Band gap and volume per atom of crystals of space group R-3m that contain oxygen from calculation

For 6 crystals of space group R-3m that contain oxygen, the band gap and volume per atom given below were calculated with PBE using CP2K 2026.2. PBE usually gives volumes slightly larger than measured, and so densities slightly too low.

| crystal | band gap (eV) | volume per atom (Å³) |
|---|---|---|
| NaLiCo2O4 | 0.959 | 9.02 |
| NaCoO2 | 0.889 | 9.77 |
| CoNiO2 | 0.000 | 9.80 |
| NaWO2 | 0.000 | 10.56 |
| LuTlO2 | 0.987 | 16.71 |
| Na2Li2TeO | 0.233 | 21.07 |

The band gap and the volume per atom vary here without a clear connection.